Computed density of states near the Fermi level, Fermi velocity and volume per atom of selected crystals of space group Cmcm

The following table gives calculated density of states near the Fermi level, Fermi velocity and volume per atom for 12 crystals of space group Cmcm. The calculations used r2SCAN and were carried out with VASP.

| crystal | DOS within 0.2 eV of the Fermi level (states/eV per atom) | mean Fermi velocity (×10⁵ m/s) | volume per atom (Å³) |
|---|---|---|---|
| Pd | 1.513 | 3.4 | 15.69 |
| MoP | 0.568 | 5.3 | 14.03 |
| VB | 0.282 | 4.1 | 8.99 |
| SrPb | 0.356 | 5.1 | 36.56 |
| ScSi | 0.479 | 4.6 | 18.13 |
| ZrPt | 0.399 | 4.8 | 19.15 |
| ReB | 0.449 | 6.1 | 10.11 |
| TiAl | 0.714 | 3.6 | 16.33 |
| MgHf | 1.080 | 2.7 | 21.96 |
| FeB | 0.478 | 3.9 | 8.07 |
| Ga | 0.319 | 13.8 | 18.07 |
| Cu | 0.262 | 10.6 | 12.05 |

Within the table, the volume per atom is largest for SrPb, at 36.56 Å³, and smallest for FeB, at 8.07 Å³. No systematic connection between the volume per atom and the density of states near the Fermi level is apparent in these data. Separating the 3 crystals that contain boron from the others gives mean values of the volume per atom of 9.06 Å³ and 19.11 Å³, respectively.